# Computed minimum direct gap, density and formation energy of crystals of space group P3

For 16 crystals of space group P3, the minimum direct gap, density and formation energy were calculated with PBE, using VASP, and are given in the following table.

| crystal | minimum direct gap (eV) | density (g/cm³) | formation energy (eV/atom) |
|---|---|---|---|
| Si5SnPbC5 | 1.5 | 5.36 | 0.348 |
| Si5GeSnC5 | 1.9 | 4.23 | 0.103 |
| Si5Ge7 | 0.2 | 4.05 | 0.032 |
| Si2GeSnS8 | 0.9 | 2.19 | -0.242 |
| K3S2O | 1.6 | 2.01 | -1.020 |
| SiGe2PbO8 | 1.8 | 3.63 | -1.593 |
| SiGe2SnO8 | 3.0 | 3.07 | -1.806 |
| Si2GePbO8 | 1.8 | 3.42 | -1.888 |
| BaNa2MgPNO8 | 4.5 | 3.69 | -1.911 |
| RbKAl2Ge2O8 | 3.8 | 3.28 | -2.273 |
| ZrSiGe2O8 | 3.6 | 2.72 | -2.297 |
| HfSiGe2O8 | 3.6 | 3.33 | -2.323 |
| TiSi2CO8 | 3.8 | 2.13 | -2.380 |
| HfSi2SnO8 | 3.3 | 3.28 | -2.512 |
| ZrSi2GeO8 | 4.5 | 2.50 | -2.588 |
| HfSi2GeO8 | 4.4 | 3.13 | -2.614 |

The 12 crystals that contain oxygen have a mean minimum direct gap of 3.3 eV. For the remaining crystals the mean is 1.1 eV. A larger minimum direct gap goes, as a rule, with a lower formation energy. A counterexample is provided by BaNa2MgPNO8 and HfSi2SnO8. The minimum direct gap is 4.5 eV for BaNa2MgPNO8 and 3.3 eV for HfSi2SnO8, so that of BaNa2MgPNO8 is larger. The formation energy is -1.911 eV/atom for BaNa2MgPNO8 and -2.512 eV/atom for HfSi2SnO8, so that of BaNa2MgPNO8 is higher. Volumes calculated with PBE are generally a little larger than measured ones, so that the densities come out slightly low.